For 10 crystals of two elements, the table lists elastic constant C11 and elastic constant C44 as calculated at the r2SCAN level in VASP. Note on the table: the mean atomic mass is taken from the formula and is not a calculated quantity.

```
crystal             mean atomic mass (u)  C11 (GPa)  C44 (GPa)
RbF (rock salt)                     52.2       66.3       9.21
SiTe2 (I-42d)                       94.4       34.8      19.98
SiS2 (I-42d)                        30.7       59.8      36.89
Hf2Co (I4/mcm)                     138.6      199.7      37.08
YP (rock salt)                      59.9      206.0      51.22
SiGe (P6_3mc)                       50.4      175.7      53.84
HfB (rock salt)                     94.7      408.8      60.39
Cu3Au (Cu3Au type)                  96.9      209.5      74.60
TaAl (P4/mmm)                      104.0      370.4     120.37
SiC (P3m1)                          20.0      517.6     134.85
```

SiC has the highest elastic constant C11 in the table, at 517.6 GPa, and SiTe2 the lowest, at 34.8 GPa. As a rule, a higher elastic constant C44 goes with a higher elastic constant C11 in this table, with some exceptions. SiTe2 and RbF go against this: SiTe2 has the higher elastic constant C44 of the two (19.98 GPa against 9.21 GPa), yet its elastic constant C11 is lower (34.8 GPa against 66.3 GPa).